# Overview of formation energy, mean nearest-neighbour distance and density in crystals that contain phosphorus

For 14 crystals that contain phosphorus, the formation energy, mean nearest-neighbour distance and density were calculated with r2SCAN+D3(BJ) in VASP 6.6.1. The results are given below. The mean atomic mass is not a calculated result but follows directly from the formula.

```
crystal     structure  formation energy (eV/atom)  mean atomic mass (u)  mean nearest-neighbour distance (Å)  density (g/cm³)
Ba2AuP        Heusler                     -1.0677                 125.7                                 3.39             6.99
In4Sb3P         P-43m                     -0.2148                 106.9                                 2.68             5.52
PI3              P6_3                     -0.3331                 102.9                                 2.47             4.24
GeSn2Pb3P6       P31m                      0.0484                  93.1                                 2.47             5.27
PBr3             P6_3                     -0.6017                  67.7                                 2.24             3.37
AlGa7As6P2         R3                     -0.3217                  64.2                                 2.38             5.30
BiP5               Cm                      0.1091                  60.6                                 2.29             4.67
P2Se3          P2_1/c                     -0.0645                  59.8                                 2.28             3.94
In2As3P4N3       P3m1                      0.4475                  51.7                                 2.20             3.07
Al4GaAs3P2      I-4m2                     -0.6015                  46.4                                 2.40             3.58
Mg2PCl            R3m                     -1.0123                  28.8                                 2.44             1.96
B7SbP8           Pmm2                      0.2486                  27.8                                 1.88             2.73
B4AsPN2            P1                     -0.2896                  22.1                                 1.62             3.64
B2PN               Cm                     -0.4489                  16.7                                 1.61             2.88
```

Crystals with a larger mean nearest-neighbour distance tend to have a higher mean atomic mass as well, though not without exception. Compare Mg2PCl and PBr3: the mean nearest-neighbour distance is 2.44 Å for Mg2PCl and 2.24 Å for PBr3, so Mg2PCl has the larger mean nearest-neighbour distance. Its mean atomic mass is nevertheless lower, at 28.8 u against 67.7 u. Despite a similar mean nearest-neighbour distance of 2.47 Å for PI3 and 2.44 Å for Mg2PCl, the two differ in mean atomic mass: 102.9 u against 28.8 u.